Using MACE with MACE-MPA-0, we obtained the maximum shift of a host atom, outward shift of the neighbours and defect formation energy of 12 gallium vacancies, listed below.

| crystal | crystal structure | defect | max. shift of a host atom (Å) | mean outward shift of neighbours (Å) | defect formation energy (eV) |
|---|---|---|---|---|---|
| GaInTe2 | – | Ga vacancy (site 2 of 2), sheet, cell of 35 atoms | 1.35 | -0.599 | 1.744 |
| GaSe | – | Ga vacancy, sheet, cell of 31 atoms | 0.82 | -0.321 | 0.694 |
| Ga2In2Sb3As | Cm | Ga vacancy (next to 4 Sb), cell of 31 atoms | 0.40 | -0.304 | 1.233 |
| Ga7InAs8 | Cm | Ga vacancy (site 3 of 7), cell of 31 atoms | 0.32 | -0.237 | 2.457 |
| LaGa2 | P6/mmm | Ga vacancy, cell of 23 atoms | 0.12 | -0.122 | 1.800 |
| Ga2InP3 | Imm2 | Ga vacancy, cell of 29 atoms | 0.15 | -0.121 | 2.646 |
| Ga5As3P2 | I-4m2 | Ga vacancy (next to 4 P), cell of 29 atoms | 0.12 | -0.077 | 3.087 |
| YGa3 | P6_3/mmc | Ga vacancy, cell of 23 atoms | 0.07 | -0.030 | 1.002 |
| Al3Ga3Fe2 | P2/m | Ga vacancy (site 1 of 3), cell of 31 atoms | 0.26 | 0.044 | 1.850 |
| GaInS3 | R3c | Ga vacancy, cell of 39 atoms | 0.23 | 0.092 | 2.857 |
| AlGa5N6 | Cm | Ga vacancy (site 2 of 5), cell of 35 atoms | 0.23 | 0.176 | 6.073 |
| ScGa3O6 | Cm | Ga vacancy (site 2 of 3), cell of 29 atoms | 0.46 | 0.190 | 8.085 |

Crystals with a higher defect formation energy tend to have a larger outward shift of the neighbours as well. Compare the Ga vacancy in Ga7InAs8 and the Ga vacancy in YGa3: the defect formation energy is higher for the Ga vacancy in Ga7InAs8 (2.457 eV against 1.002 eV), while the outward shift of the neighbours of the Ga vacancy in Ga7InAs8 is smaller (-0.237 Å against -0.030 Å).

Likewise, the Ga vacancy in Ga2InP3 combines a higher defect formation energy than the Ga vacancy in Al3Ga3Fe2 (2.646 eV compared with 1.850 eV) with an outward shift of the neighbours that is smaller (-0.121 Å compared with 0.044 Å). For the 5 crystals that contain indium, the outward shift of the neighbours averages -0.234 Å. The other crystals average -0.020 Å.